Band gaps of crystals of space group C2/m

For 13 crystals of space group C2/m I calculated band gaps with r2SCAN. The runs were done in VASP, and the results are in the table. Structures were not relaxed at this level but taken from a PBE relaxation. Mean atomic mass is fixed by composition and is listed for reference, not as a result.

| crystal | mean atomic mass (u) | band gap (eV) |
|---|---|---|
| V2MnO6 | 28 | 1.0 |
| ZnSiO3 | 28 | 3.3 |
| LiNbO3 | 30 | 4.0 |
| Mg4HfSiO8 | 31 | 3.9 |
| Al3InN4 | 31 | 3.6 |
| Si3Ge | 39 | 0.7 |
| Zr2Ti3N5 | 40 | 0.0 |
| Sr2HfRuO6 | 55 | 0.0 |
| Cd5SeS4 | 77 | 0.4 |
| Ni12PdPt2 | 80 | 0.0 |
| NbAs2 | 81 | 0.0 |
| ZrHf7C8 | 90 | 0.0 |
| Fe3CoPt4 | 126 | 0.0 |

Mean band gap: 2.4 eV for the 5 crystals that contain oxygen, 0.6 eV for the remaining ones. There is an inverse tendency between mean atomic mass and band gap. Where the mean atomic mass is higher, the band gap is mostly smaller. Mg4HfSiO8 goes against this: its mean atomic mass is higher than that of V2MnO6 (31 u against 28 u), yet its band gap is larger (3.9 eV against 1.0 eV).